# Density, mean nearest-neighbour distance and density of states near the Fermi level for a set of crystals that contain cobalt

Using RPBE in SIESTA 5.4.2, we obtained the density, mean nearest-neighbour distance and density of states near the Fermi level of 15 crystals that contain cobalt. The table shows them. Mean atomic masses are taken from the formula alone.

```
crystal     structure  density (g/cm³)  mean atomic mass (u)  mean nearest-neighbour distance (Å)  DOS within 0.2 eV of the Fermi level (states/eV per atom)
CoPtB2          I-4m2           11.948                  68.9                               2.0117                                                       0.29
VCo2Ni2Si3         Pm            6.405                  46.3                               2.3169                                                       0.53
CoSi2        fluorite            4.857                  38.4                               2.3380                                                       0.36
CoNiRuSi6        Imm2            5.081                  43.0                               2.3579                                                       0.41
HfNbCo4Si4       Cmmm            7.686                  61.9                               2.3707                                                       0.52
ZrHfCo4Si4       Cmmm            7.471                  61.8                               2.3890                                                       0.56
TiCoSi          P-62m            5.610                  45.0                               2.4370                                                       0.79
CoPd4PtSi3         Pm            9.786                  84.9                               2.4655                                                       0.44
Fe2CoPd        P4/mmm            8.761                  69.3                               2.5420                                                       0.62
LaCo5          P6/mmm            8.064                  72.3                               2.5546                                                       1.64
Al2CoRh        P4/mmm            6.961                  54.0                               2.5570                                                       0.39
Co3Rh            Cmmm            9.481                  69.9                               2.5813                                                       1.29
TaCo2Rh        P4/mmm           12.579                 100.4                               2.6515                                                       0.94
CoIrRuW          Pmmm           16.054                 134.0                               2.6755                                                       0.58
NbCoIrRu         Pmmm           12.943                 111.3                               2.7062                                                       0.89
```

The mean atomic mass largely follows the mean nearest-neighbour distance. Crystals with a larger mean nearest-neighbour distance mostly show a higher mean atomic mass. An exception is TiCoSi. Its mean nearest-neighbour distance of 2.4370 Å is larger than the 2.0117 Å of CoPtB2. Its mean atomic mass of 45.0 u is lower than the 68.9 u of CoPtB2. The largest mean nearest-neighbour distance in the table belongs to NbCoIrRu (2.7062 Å). The smallest mean nearest-neighbour distance belongs to CoPtB2 (2.0117 Å).